The longitudinal speed of sound, Young's modulus, mean nearest-neighbour distance and bulk modulus of crystals of space group C2

Here we collect 13 crystals of space group C2 and list their longitudinal speed of sound, Young's modulus, mean nearest-neighbour distance and bulk modulus. All values were calculated with PET-OMat-S+D3(BJ), using UPET 0.3.1.

| crystal | longitudinal speed of sound (km/s) | Young's modulus (GPa) | mean nearest-neighbour distance (Å) | bulk modulus (GPa) |
|---|---|---|---|---|
| Si3Ge3N8 | 9.16 | 320.15 | 1.76 | 224.0 |
| In5Sb2As3 | 3.74 | 57.73 | 2.69 | 48.5 |
| Al3GaIn2Sb6 | 4.00 | 61.83 | 2.69 | 47.5 |
| MgZn2Cd3Hg2Te8 | 3.15 | 38.47 | 2.71 | 40.8 |
| Mg2Cd2HgTe5 | 3.10 | 29.21 | 2.79 | 37.9 |
| AlGa3Ru2 | 5.74 | 223.51 | 2.56 | 172.3 |
| Hf3Si3P8 | 4.85 | 94.70 | 2.34 | 77.1 |
| Mg3Zn2CdHg2Te8 | 3.26 | 38.04 | 2.70 | 40.2 |
| Cd2As3P | 3.46 | 48.53 | 2.44 | 41.2 |
| Hf3Si3As8 | 4.00 | 77.33 | 2.47 | 67.1 |
| Cd2AsP3 | 3.92 | 56.36 | 2.35 | 44.9 |
| Hg6TeS5 | 3.00 | 35.35 | 2.58 | 51.1 |
| Mg2Ge2SbAs3 | 4.37 | 59.10 | 2.51 | 52.1 |

The largest mean nearest-neighbour distance in the table belongs to Mg2Cd2HgTe5, at 2.79 Å, and the smallest to Si3Ge3N8, at 1.76 Å. Here mean nearest-neighbour distance and bulk modulus tend to go in opposite directions: where the mean nearest-neighbour distance is larger, the bulk modulus is mostly lower. The tendency does not hold everywhere. Take AlGa3Ru2 and Cd2AsP3: AlGa3Ru2 has the larger mean nearest-neighbour distance, 2.56 Å against 2.35 Å, but its bulk modulus of 172.3 GPa is higher than the 44.9 GPa of Cd2AsP3. Another pair that goes against the trend is Hg6TeS5 and Cd2As3P. The mean nearest-neighbour distance of Hg6TeS5 is larger, 2.58 Å versus 2.44 Å, but its bulk modulus of 51.1 GPa is higher than the 41.2 GPa of Cd2As3P. With 2.56 Å and 2.58 Å, AlGa3Ru2 and Hg6TeS5 are almost equal in mean nearest-neighbour distance, yet the bulk modulus is 172.3 GPa for AlGa3Ru2 and 51.1 GPa for Hg6TeS5.